### Crystals of space group I-4m2 compared by density, minimum optical phonon frequency, Young's modulus and Debye temperature

This table holds 16 crystals of space group I-4m2. Each row gives the density, minimum optical phonon frequency, Young's modulus and Debye temperature, calculated with r2SCAN in the unnamed plane-wave code.

| crystal | density (g/cm³) | min. optical phonon at Γ (cm⁻¹) | Young's modulus (GPa) | elastic Debye temperature (K) |
|---|---|---|---|---|
| HfTaNb2C4 | 10.7 | 143 | 536 | 663.74 |
| ZrHf2TaN4 | 12.4 | 86 | 402 | 524.76 |
| Ta2Mo2CN | 12.6 | 147 | 394 | 497.94 |
| TiWC | 10.5 | 116 | 278 | 453.76 |
| HfPtRuSi2 | 11.5 | 80 | 255 | 390.71 |
| LuNbSiGeO8 | 6.1 | 110 | 254 | 592.65 |
| HfPdRuSi2 | 9.6 | 92 | 236 | 411.69 |
| Zr2Mo2CN | 7.7 | 115 | 192 | 422.10 |
| Si2Ge3C | 4.4 | 100 | 179 | 515.30 |
| CaCoNiSi2 | 4.8 | 202 | 172 | 509.90 |
| ZrGeO4 | 5.1 | 155 | 160 | 492.09 |
| AlCu2Pt | 11.2 | 110 | 152 | 318.42 |
| AlCuPt2 | 14.2 | 113 | 118 | 240.07 |
| In3SbP2 | 5.1 | 46 | 74 | 257.86 |
| SrTaNiAs2 | 7.7 | 68 | 73 | 228.84 |
| Cd2HgSe2S | 6.1 | 23 | 42 | 174.39 |

As a rule, a higher Debye temperature comes with a higher Young's modulus. The rule is a tendency, not a law. An exception is CaCoNiSi2 against HfPtRuSi2. Its Debye temperature is higher (509.90 K against 390.71 K), yet its Young's modulus is lower (172 GPa against 255 GPa). Si2Ge3C and TiWC also break the trend. Si2Ge3C has the higher Debye temperature, 515.30 K against 453.76 K. Yet its Young's modulus is lower than that of TiWC, 179 GPa against 278 GPa. Compare Ta2Mo2CN with ZrGeO4. The Debye temperature is almost equal (497.94 K and 492.09 K). The Young's modulus is not (394 GPa and 160 GPa). These results say nothing about whether each crystal can be made. Some of the crystals exist only on paper.